Table of effective electron mass, density and minimum direct gap for crystals that contain molybdenum

Using optB88-vdW in CP2K, we calculate the effective electron mass, density and minimum direct gap for each of 6 crystals that contain molybdenum. The table shows the values.

```
crystal           electron mass (mₑ)  density (g/cm³)  minimum direct gap (eV)
WMoS4 (Pmma)                   0.671              6.1                    1.532
Ta2MoO8 (Cmm2)                 0.628              6.4                    1.439
MoTe3O12 (R-3)                 0.570              5.4                    1.276
WMoSe4 (Pmma)                  0.703              7.6                    1.193
W3MoSe2S6 (P3m1)               0.686              7.3                    0.965
Mo2Te3S (Imm2)                 0.666              6.6                    0.373
```

WMoSe4 has the largest effective electron mass in the table, 0.703 mₑ, and MoTe3O12 has the smallest effective electron mass, 0.570 mₑ. In most cases, a higher density goes with a larger effective electron mass. The tendency does not hold for Ta2MoO8 and WMoS4. Although Ta2MoO8 has the higher density of the two, 6.4 g/cm³ against 6.1 g/cm³, its effective electron mass of 0.628 mₑ is smaller than the 0.671 mₑ of WMoS4. Averaged over the 3 crystals that contain tungsten, the effective electron mass is 0.687 mₑ, against 0.621 mₑ for the remaining crystals.